Calculated maximum gap near the Fermi level and distance to the site's neighbours of point defects in crystals that contain zinc

Listed here are 6 point defects in crystals that contain zinc together with their maximum gap near the Fermi level and distance to the site's neighbours, as calculated in VASP at the PBEsol level.

| crystal | crystal structure | defect | max. gap near the Fermi level (eV) | mean distance to neighbours (Å) |
|---|---|---|---|---|
| ScZnAlO4 | R3m | Ga-doped, cell of 28 atoms | 3.07 | 1.9041 |
| ZnS | P6_3mc | 4.17% N | 1.88 | 1.9620 |
| MgZn3O4 | Amm2 | Bi-doped, cell of 32 atoms | 1.58 | 2.2431 |
| ZnO | rock salt | 6.25% H | 1.54 | 2.1743 |
| MgZn5Te6 | Cm | I-doped, cell of 24 atoms | 1.22 | 2.9080 |
| Zn4GeSnO8 | F-43m | Bi-doped, cell of 28 atoms | 0.83 | 2.3162 |

There is a broad tendency for the maximum gap near the Fermi level to fall as the distance to the site's neighbours rises, with some exceptions. Bi-doped MgZn3O4 and ZnO with 6.25% H run against this trend. The distance to the site's neighbours of Bi-doped MgZn3O4 is larger (2.2431 Å versus 2.1743 Å), while its maximum gap near the Fermi level is larger (1.58 eV versus 1.54 eV). The maximum gap near the Fermi level ranges from 0.83 eV for Bi-doped Zn4GeSnO8 to 3.07 eV for Ga-doped ScZnAlO4.